## Results for point defects in crystals that contain oxygen: change in volume per atom and distance to the site's neighbours

Entries: 7 point defects in crystals that contain oxygen. Columns: change in volume per atom and distance to the site's neighbours, as calculated with PET-OMat-S in UPET 0.3.1.

| crystal | crystal structure | defect | change in volume (%) | mean distance to neighbours (Å) |
|---|---|---|---|---|
| ZrO2 | Pca2_1 | 12.5% N | 1.4 | 2.197 |
| WO3 | P6/mmm | 11.1% Pt | −0.4 | 1.949 |
| ZnO | I4/mmm | 12.5% Fe, −0.8% biaxial strain in the (001) plane | 0.5 | 2.173 |
| LaNbO4 | I4_1/a | 25% Hf | 0.4 | 1.983 |
| GeO2 | P4_2/mnm | Ga-doped, cell of 24 atoms | 1.3 | 1.977 |
| ReWO6 | P4/mmm | 16.7% Cl | 29.0 | 2.500 |
| SiGeO4 | Cmmm | B-doped, cell of 24 atoms | 2.1 | 2.005 |

The distance to the site's neighbours spans 1.949 Å (WO3 with 11.1% Pt) to 2.500 Å (ReWO6 with 16.7% Cl). The distance to the site's neighbours and the change in volume per atom tend to rise together, with some exceptions. Not every pair follows this. For ZrO2 with 12.5% N the distance to the site's neighbours is 2.197 Å, for B-doped SiGeO4 it is 2.005 Å, yet the change in volume per atom of ZrO2 with 12.5% N, at 1.4 %, is smaller than the 2.1 % of B-doped SiGeO4.